Table of calculated electron affinity and minimum direct gap: films with (11-20) faces

For 15 films with (11-20) faces, the electron affinity and minimum direct gap were calculated with PBEsol using GPAW 26.7.0 with local orbitals, and the results are given in the table. The calculations were carried out on structures that had already been relaxed with r2SCAN.

| crystal | crystal structure | film | electron affinity (eV) | minimum direct gap (eV) |
|---|---|---|---|---|
| SiGe(11-20) | wurtzite | 3.9 Å, H-capped | 2.3 | 3.39 |
| Zn2BeS3(11-20) | P3m1 | 3.7 Å | 2.8 | 3.62 |
| YTeCl(11-20) | P6_3mc | 6.4 Å | 3.4 | 1.47 |
| SrGaSiH(11-20) | P3m1 | 8.3 Å | 3.4 | 0.70 |
| Si2GeSnC2(11-20) | P3m1 | 3.5 Å | 4.1 | 0.95 |
| Si2Ge2SnC(11-20) | P3m1 | 3.8 Å | 4.3 | 0.84 |
| CdS(11-20) | wurtzite | 10.3 Å | 4.4 | 1.70 |
| MgHgSe2(11-20) | R3m | 6.4 Å | 4.2 | 1.42 |
| ZnHgTeSe(11-20) | P3m1 | 6.5 Å | 4.1 | 1.39 |
| GeSn2Te2Se(11-20) | P3m1 | 6.4 Å | 4.0 | 0.93 |
| Pb3Se2S(11-20) | P-3m1 | 4.3 Å | 3.1 | 1.71 |
| SiGeSn2(11-20) | P3m1 | 4.2 Å, H-capped | 2.9 | 2.65 |
| Li2HCl(11-20) | R-3m | 15.0 Å | 1.5 | 3.70 |
| HgCdTe2(11-20) | P3m1 | 6.9 Å | 3.8 | 1.44 |
| Ge5C(11-20) | P3m1 | 3.8 Å | 4.2 | 0.71 |

The electron affinity is largest for CdS(11-20) (4.4 eV) and smallest for Li2HCl(11-20) (1.5 eV). Crystals with a larger electron affinity tend to have a smaller minimum direct gap. Counter to the trend, CdS(11-20) shows a minimum direct gap of 1.70 eV, which is larger than the 0.70 eV found for SrGaSiH(11-20), even though CdS(11-20) has the larger electron affinity (4.4 eV against 3.4 eV).